The table gives calculated surface energy, minimum direct gap and mean nearest-neighbour distance for 7 films that contain germanium. The calculations were done in CP2K 2026.2 at the PBE+D3(BJ) level.

```
crystal         crystal structure    film  surface energy (J/m²)  minimum direct gap (eV)  mean nearest-neighbour distance (Å)
GeO2(0001)                 P3_121   9.6 Å                    0.9                    3.599                                 1.75
Ge3N4(0001)                P6_3/m   6.2 Å                    2.1                    1.036                                 1.80
Ga2SiGeO7(010)                 Cm  12.2 Å                    1.5                    2.126                                 1.74
GeSnPbC(11-20)                R3m   8.1 Å                    0.8                    0.334                                 2.34
Si2GeC(11-20)                 R3m   3.5 Å                    1.1                    1.068                                 1.94
SiGeC(010)                   Imm2   3.4 Å                    1.1                    0.350                                 1.96
GeSnO4(100)               P-42_1m   9.2 Å                    1.2                    1.298                                 1.92
```

- Crystals with a larger minimum direct gap mostly have a smaller mean nearest-neighbour distance.
- GeO2(0001) and Ga2SiGeO7(010) depart from this pattern. The minimum direct gap is larger for GeO2(0001) (3.599 eV) than for Ga2SiGeO7(010) (2.126 eV), yet the mean nearest-neighbour distance of GeO2(0001), at 1.75 Å, is larger than the 1.74 Å found for Ga2SiGeO7(010).
- The 3 crystals that contain oxygen have a mean minimum direct gap of 2.341 eV, compared with 0.697 eV for the others.